I calculated the formation energy and mean nearest-neighbour distance of 13 crystals that contain boron with rev-vdW-DF2 in VASP and list the results in the table below. The mean atomic mass in the table is not a result of the calculations but follows directly from each formula.

| crystal | mean atomic mass (u) | formation energy (eV/atom) | mean nearest-neighbour distance (Å) |
|---|---|---|---|
| YGaBN3 (Cmcm) | 35.24 | -0.6516 | 1.746 |
| InB2PN2 (P3m1) | 32.57 | -0.4737 | 1.796 |
| GaB5SbN5 (P3m1) | 26.30 | -0.1476 | 1.737 |
| InB3P2N2 (P-6m2) | 29.65 | 0.5441 | 1.863 |
| Ga2InBN4 (P3m1) | 40.14 | -0.0646 | 1.820 |
| AlB4PN4 (Cm) | 15.72 | -0.7382 | 1.507 |
| AlBAsN (Cm) | 31.68 | -0.3498 | 1.788 |
| AlIn2B3As6 (P-6) | 61.55 | 0.4288 | 2.109 |
| BSbP2 (P3m1) | 48.63 | 0.2489 | 2.208 |
| AlGa3B2N6 (P3m1) | 28.48 | -0.1591 | 1.802 |
| B3Sb2N5 (Fmm2) | 34.60 | -0.0284 | 1.585 |
| B3SbN4 (C2/m) | 26.28 | -0.6571 | 1.538 |
| Al3B5N8 (C2) | 15.44 | -1.1651 | 1.538 |

A higher formation energy mostly goes along with a larger mean nearest-neighbour distance in this set. Compare B3Sb2N5 and InB2PN2. The formation energy of B3Sb2N5 is higher (-0.0284 eV/atom against -0.4737 eV/atom), but its mean nearest-neighbour distance is smaller (1.585 Å against 1.796 Å), contrary to the tendency. I find another exception in GaB5SbN5 and AlBAsN. With -0.1476 eV/atom against -0.3498 eV/atom, GaB5SbN5 has the higher formation energy, but its mean nearest-neighbour distance is smaller than that of AlBAsN, at 1.737 Å compared with 1.788 Å. The mean nearest-neighbour distance ranges from 1.507 Å for AlB4PN4 to 2.208 Å for BSbP2.